The table lists the band gap, lattice parameter c and minimum optical phonon frequency of 9 crystals of space group C222. All values were calculated with PBE in VASP.

| crystal | band gap (eV) | c (Å) | min. optical phonon at Γ (cm⁻¹) |
|---|---|---|---|
| W2MoSi6 | 0.000 | 6.63 | 153 |
| ZrHfGe2O8 | 2.790 | 5.45 | 107 |
| ZrTa2Si6 | 0.000 | 6.70 | 92 |
| HfTi2O6 | 3.678 | 6.48 | 15 |
| SnC2O6 | 2.131 | 5.55 | -260 |
| V2H | 0.000 | 4.38 | 203 |
| Ta2VSi6 | 0.000 | 6.52 | 116 |
| TiGe2O6 | 3.950 | 6.09 | -75 |
| Si2CO6 | 5.894 | 5.28 | -141 |

V2H has the highest minimum optical phonon frequency in the table, at 203 cm⁻¹. SnC2O6 has the lowest minimum optical phonon frequency, at -260 cm⁻¹. Where the band gap is larger, the minimum optical phonon frequency is usually lower. HfTi2O6 and SnC2O6 run the other way. The band gap of HfTi2O6, at 3.678 eV, is larger than the 2.131 eV of SnC2O6, yet the minimum optical phonon frequency of HfTi2O6 is higher, at 15 cm⁻¹ against -260 cm⁻¹. The mean minimum optical phonon frequency is -71 cm⁻¹ among the 5 crystals that contain oxygen and 141 cm⁻¹ among the others.

Measured band gaps are usually larger than those calculated with PBE. A negative frequency in this table stands for an imaginary one. It means the structure is not stable in this form.